The table below lists the formation energy and band gap of 15 crystals that contain oxygen, as calculated with PBE in CP2K 2026.2.

| crystal | formation energy (eV/atom) | band gap (eV) |
|---|---|---|
| Sc3GaO6 (R3) | −3.071 | 4.24 |
| YTi2TaO8 (I-4m2) | −3.036 | 2.66 |
| La2MgO4 (I4/mmm) | −3.032 | 2.45 |
| Zr2NbGeO8 (P-4m2) | −2.574 | 0.00 |
| VWO4 (Cmmm) | −2.189 | 0.00 |
| NbWO4 (I-4m2) | −2.135 | 0.00 |
| W2SiGeO8 (Cmm2) | −1.873 | 0.00 |
| TiIrO4 (Cmmm) | −1.869 | 0.00 |
| NbIrW2O8 (Cmmm) | −1.817 | 0.00 |
| TiPbTeO2 (P4/mmm) | −1.249 | 0.00 |
| Ga3ClO4 (P4/mmm) | −1.220 | 0.00 |
| Na7InO4 (C2/m) | −0.907 | 0.00 |
| MnPd6O8 (Fm-3m) | −0.335 | 0.00 |
| TlBiSeO (P4/mmm) | −0.143 | 0.00 |
| In2AgAu5O4 (Pm) | −0.100 | 0.00 |

A higher formation energy is usually accompanied by a smaller band gap in this table. Of all the entries, In2AgAu5O4 shows the highest formation energy (−0.100 eV/atom) and Sc3GaO6 the lowest (−3.071 eV/atom). With formation energies of −3.071 eV/atom and −3.032 eV/atom, Sc3GaO6 and La2MgO4 are almost alike in this respect, whereas their band gaps, 4.24 eV and 2.45 eV, are clearly apart.